The lattice parameter c and density of 15 crystals of space group R-3c are listed in the table below. All values were calculated with PW91 in SIESTA.

```
crystal    c (Å)  density (g/cm³)
CaCO3      17.29             2.64
LaYO3      14.72             5.82
TaCuO3     14.15             8.61
Ti2O3      14.01             4.54
TaAgO3     13.83             9.04
LiNbO3     13.73             4.49
LiTaO3     13.71             7.19
Ni3B       13.24             7.68
AlGaO3     13.15             5.04
AlBiO3     13.12             8.46
AlInO3     13.01             6.10
Ni3C       12.99             7.90
YAlO3      12.78             5.23
Sr3LiTaO6  11.27             5.74
Sr3LiNbO6  11.27             4.83
```

When the crystals are compared by density, no consistent pattern in the lattice parameter c emerges. A mean lattice parameter c of 12.50 Å is obtained for the 4 crystals that contain lithium, and one of 13.84 Å for the rest. The crystals LaYO3 and Sr3LiTaO6 have nearly the same density (5.82 g/cm³ and 5.74 g/cm³) but clearly different lattice parameters c (14.72 Å and 11.27 Å).